# Calculated net spin moment per atom and density of states near the Fermi level for crystals that contain silicon

We calculated the net spin moment per atom and density of states near the Fermi level of 8 crystals that contain silicon with PBE in FLEUR, and the table collects the results. Before these calculations, the crystal structures had been relaxed with PBEsol.

```
crystal     structure  net moment per atom (μB)  DOS within 0.2 eV of the Fermi level (states/eV per atom)
ZrIrMo2Si4         Pm                       0.1                                                        0.7
Co2Ni2SiGe      P-6m2                       0.1                                                        0.7
Co3RuSi4           R3                       0.1                                                        0.6
CoSi             Pmmn                       0.2                                                        0.7
Co3NiSi2         Amm2                       0.2                                                        0.9
CoNi2Si       Heusler                       0.3                                                        1.2
Co2NiSi       Heusler                       0.5                                                        1.3
MnFe2Si       Heusler                       0.8                                                        1.0
```

A larger net spin moment per atom tends to go with a higher density of states near the Fermi level in this table. For MnFe2Si and CoNi2Si, the net spin moment per atom is 0.8 μB and 0.3 μB, and the density of states near the Fermi level is 1.0 states/eV per atom and 1.2 states/eV per atom. Here the crystal with the larger net spin moment per atom has the lower density of states near the Fermi level, against the tendency.